## Calculated density, mean nearest-neighbour distance and minimum direct gap for crystals that contain hydrogen

Below are density, mean nearest-neighbour distance and minimum direct gap of 7 crystals that contain hydrogen. All values were calculated with GAM in VASP.

```
crystal      density (g/cm³)  mean nearest-neighbour distance (Å)  minimum direct gap (eV)
Na2InH4O4F              2.62                                1.365                    3.126
Na2InH4ClO4             2.63                                1.418                    3.380
Na2InH4BrO4             2.95                                1.436                    3.098
Na2InH4IO4              3.18                                1.460                    2.868
MgHF                    2.47                                2.128                    1.644
CaHF                    2.39                                2.384                    2.781
SrHF                    3.49                                2.550                    2.834
```

Crystals with a larger mean nearest-neighbour distance mostly have a smaller minimum direct gap, with some exceptions. One exception: the mean nearest-neighbour distance of SrHF is larger than that of MgHF, 2.550 Å against 2.128 Å, yet its minimum direct gap, 2.834 eV, is larger than 1.644 eV. Of all entries, SrHF has the largest mean nearest-neighbour distance, 2.550 Å, and Na2InH4O4F the smallest mean nearest-neighbour distance, 1.365 Å.